Below are 6 copper-doped crystals. For each one, the table gives maximum atomic spin moment and density of states near the Fermi level. The values come from r2SCAN+rVV10 calculations in the unnamed plane-wave code. These calculations start from structures relaxed with r2SCAN.

\begin{tabular}{lrrrr}
\hline
crystal & crystal structure & defect & max. spin moment of an atom (μB) & DOS within 0.4 eV of the Fermi level (states/eV per atom) \\
\hline
Ni8Ge & I4/mmm & Cu-doped, cell of 27 atoms & 0.6 & 1.03 \\
Ni3Pt & Cu3Au type & Cu-doped, cell of 32 atoms & 0.9 & 1.10 \\
AlFe3 & Fm-3m & Cu-doped, cell of 32 atoms & 2.7 & 0.74 \\
FeNi & P4/mmm & Cu-doped, cell of 32 atoms & 3.0 & 0.62 \\
Mn3N2 & I4/mmm & Cu-doped, cell of 40 atoms & 3.5 & 0.30 \\
MnNi3 & Cu3Au type & Cu-doped, cell of 32 atoms & 3.6 & 0.65 \\
\hline
\end{tabular}

The largest maximum atomic spin moment in the table belongs to Cu-doped MnNi3. The smallest belongs to Cu-doped Ni8Ge. Crystals with a higher density of states near the Fermi level mostly have a smaller maximum atomic spin moment. The tendency does not hold for Cu-doped Ni3Pt and Cu-doped Ni8Ge. The density of states near the Fermi level is 1.10 states/eV per atom for Cu-doped Ni3Pt and 1.03 states/eV per atom for Cu-doped Ni8Ge. The maximum atomic spin moment is 0.9 μB for Cu-doped Ni3Pt and 0.6 μB for Cu-doped Ni8Ge, so larger for Cu-doped Ni3Pt.